# Table of distance to the site's neighbours and density of states near the Fermi level for point defects in crystals that contain tin

The table below lists the distance to the site's neighbours and density of states near the Fermi level of 15 point defects in crystals that contain tin, calculated with LDA in CP2K.

```
crystal	crystal structure	defect	mean distance to neighbours (Å)	DOS within 0.4 eV of the Fermi level (states/eV per atom)
Si4GeSn3	P-43m	C-doped, cell of 32 atoms	1.99	0.06
CdSn5O6	Pmm2	8.33% N	2.14	0.11
Si5Sn3	P3m1	20% P	2.43	0.24
SiGe3Sn2	P3m1	Al-doped, cell of 24 atoms	2.43	0.14
Si4Ge3Sn	P3m1	25% Al	2.45	0.23
SiSn2C	P-4m2	Bi-doped, cell of 32 atoms	2.51	0.13
Si2Ge3Sn	P3m1	In-doped, cell of 24 atoms	2.55	0.13
Si3Sn2Pb3	P3m1	8.33% P	2.63	0.16
Si2GeSn	P3m1	11.1% Bi	2.65	0.14
Si3Ge2SnC2	Pmm2	25% Bi, +3% biaxial strain in the (001) plane	2.70	0.22
Ti2Sn2Te3S5	Pm	20% Cl	2.74	0.35
MoSnSe4	P-6m2	Sb-doped, cell of 24 atoms	2.75	0.33
TiSn3Se8	C2/m	12.5% Sb	2.77	0.30
Cu3Sn	Pmmn	16.7% Ag	2.79	0.25
VSn2	Fddd	12.5% Sb	3.21	0.64
```

The largest distance to the site's neighbours belongs to VSn2 with 12.5% Sb, and the smallest to C-doped Si4GeSn3. The density of states near the Fermi level mostly rises along with the distance to the site's neighbours. Si2GeSn with 11.1% Bi and Si5Sn3 with 20% P go against this: Si2GeSn with 11.1% Bi has a distance to the site's neighbours of 2.65 Å and Si5Sn3 with 20% P one of 2.43 Å, but the density of states near the Fermi level is 0.14 states/eV per atom for Si2GeSn with 11.1% Bi and 0.24 states/eV per atom for Si5Sn3 with 20% P, so that of Si2GeSn with 11.1% Bi is lower.